Change in volume per atom, distance to the site's neighbours and maximum gap near the Fermi level of point defects in crystals that contain nitrogen

For 8 point defects in crystals that contain nitrogen we calculated the change in volume per atom, distance to the site's neighbours and maximum gap near the Fermi level with PBEsol, using VASP 6.6.1. The results are collected in the table below.

| crystal | crystal structure | defect | change in volume (%) | mean distance to neighbours (Å) | max. gap near the Fermi level (eV) |
|---|---|---|---|---|---|
| Sc3In5N8 | Cmm2 | 10% Zn | −1.5 | 2.0521 | 0.88 |
| ScInN2 | P3m1 | 11.1% Ti | −1.2 | 1.9371 | 1.60 |
| GaInN2 | P3m1 | Sn-doped, cell of 36 atoms | 0.5 | 2.0681 | 0.27 |
| YSc2InN4 | Pmm2 | 12.5% C, +2% biaxial strain in the (001) plane | 0.6 | 2.3549 | 0.24 |
| AlN | wurtzite | O-doped, cell of 36 atoms | 0.9 | 1.9473 | 3.62 |
| GaAlN2 | P3m1 | 11.1% Ge | 0.9 | 1.9097 | 2.46 |
| Al3InN4 | Pm | 12.5% C | 1.5 | 2.0167 | 1.37 |
| Si3Ge3N8 | P-6 | 12.5% O | 3.6 | 1.9359 | 2.26 |

The largest maximum gap near the Fermi level in the table belongs to O-doped AlN, and the smallest maximum gap near the Fermi level belongs to YSc2InN4 with 12.5% C. The table shows an inverse tendency between distance to the site's neighbours and maximum gap near the Fermi level. A larger distance to the site's neighbours mostly comes with a smaller maximum gap near the Fermi level. When O-doped AlN and Si3Ge3N8 with 12.5% O are compared, the tendency is reversed: O-doped AlN has the larger distance to the site's neighbours, 1.9473 Å against 1.9359 Å, yet its maximum gap near the Fermi level is larger, 3.62 eV against 2.26 eV. Averaged over the 5 crystals that contain indium, the maximum gap near the Fermi level is 0.87 eV, compared with 2.78 eV for the remaining crystals. Compare O-doped AlN (distance to the site's neighbours 1.9473 Å) with Si3Ge3N8 with 12.5% O (distance to the site's neighbours 1.9359 Å). The distance to the site's neighbours is nearly the same, yet the maximum gap near the Fermi level is 3.62 eV in one case and 2.26 eV in the other.